Titanium-doped crystals: substitution energy, distance to the site's neighbours and change in volume per atom

This exercise uses 11 titanium-doped crystals. Their substitution energy, distance to the site's neighbours and change in volume per atom come from calculations with PBEsol in VASP.

| crystal | crystal structure | defect | substitution energy (eV) | mean distance to neighbours (Å) | change in volume (%) |
|---|---|---|---|---|---|
| LaCrO3 | R-3c | Ti-doped, cell of 40 atoms | −2.18 | 1.9691 | 0.77 |
| Cr2CdSe4 | spinel | Ti-doped, cell of 28 atoms | −1.34 | 2.5704 | 0.87 |
| Ta3WMo3 | R3m | Ti-doped, −2.25% biaxial strain in the (0001) plane, cell of 28 atoms | −0.04 | 2.9168 | −0.33 |
| Nb2AsP | Cm | Ti-doped, cell of 24 atoms | −0.03 | 2.5410 | −0.28 |
| HfAl3 | I4/mmm | Ti-doped, cell of 32 atoms | 0.06 | 2.8391 | −0.94 |
| Lu2Al8Co | P4/mmm | Ti-doped, cell of 33 atoms | 0.30 | 2.8631 | −1.89 |
| ZrZn2 | cubic Laves | Ti-doped, cell of 24 atoms | 0.40 | 3.0201 | −1.18 |
| GaInSbAs | P3m1 | Ti-doped, cell of 36 atoms | 0.79 | 2.6235 | 0.61 |
| LiTa2AgO6 | R3 | Ti-doped, cell of 40 atoms | 1.32 | 1.9852 | −1.02 |
| ScCuTeS | Pmm2 | Ti-doped, cell of 32 atoms | 1.37 | 2.3322 | −0.91 |
| CaNiH3 | cubic perovskite | Ti-doped, cell of 35 atoms | 1.89 | 2.3049 | −3.01 |

The substitution energy and the change in volume per atom mostly move in opposite ways. A crystal with a higher substitution energy usually has a smaller change in volume per atom. Compare Ti-doped ScCuTeS and Ti-doped Lu2Al8Co. The substitution energy is higher for Ti-doped ScCuTeS, 1.37 eV against 0.30 eV. Still, the change in volume per atom of Ti-doped ScCuTeS is larger, −0.91 % against −1.89 %. The tendency fails for Ti-doped GaInSbAs and Ti-doped HfAl3 too. For Ti-doped GaInSbAs, the substitution energy is 0.79 eV. For Ti-doped HfAl3, it is 0.06 eV. So Ti-doped GaInSbAs has the higher substitution energy. But the change in volume per atom of Ti-doped GaInSbAs is 0.61 %, and that of Ti-doped HfAl3 is −0.94 %. The change in volume per atom of Ti-doped GaInSbAs is therefore larger.